Crystals of two elements: minimum direct gaps

The table lists the minimum direct gaps of 10 crystals of two elements, calculated with LDA in SIESTA. All structures were relaxed with HSE06+D3 before these calculations. Unlike the other columns, the mean atomic mass follows directly from the formula.

\begin{tabular}{lrr}
\hline
crystal & mean atomic mass (u) & minimum direct gap (eV) \\
\hline
H4C5 (P2\_1/c) & 7.1 & 3.160 \\
RuO4 (C2/c) & 33.0 & 2.658 \\
GeS2 (P2\_1/c) & 45.6 & 2.485 \\
NbS3 (P-1) & 47.3 & 0.619 \\
SnS2 (P2\_1/c) & 60.9 & 1.889 \\
As2Se3 (C2/m) & 77.4 & 0.593 \\
Te2C (Pbcn) & 89.1 & 1.103 \\
InSe (R3m) & 96.9 & 0.270 \\
HfSe2 (R-3m) & 112.1 & 1.303 \\
BiSe2 (C2/m) & 122.3 & 0.690 \\
\hline
\end{tabular}

H4C5 has the largest minimum direct gap in the table, 3.160 eV, and InSe the smallest, 0.270 eV. The mean atomic mass and the minimum direct gap largely move in opposite directions. HfSe2 and NbS3 go against this tendency: HfSe2 has the higher mean atomic mass (112.1 u against 47.3 u), yet its minimum direct gap is larger (1.303 eV against 0.619 eV). Of the crystals, 4 contain selenium. Their mean minimum direct gap is 0.714 eV, compared with 1.986 eV for the rest.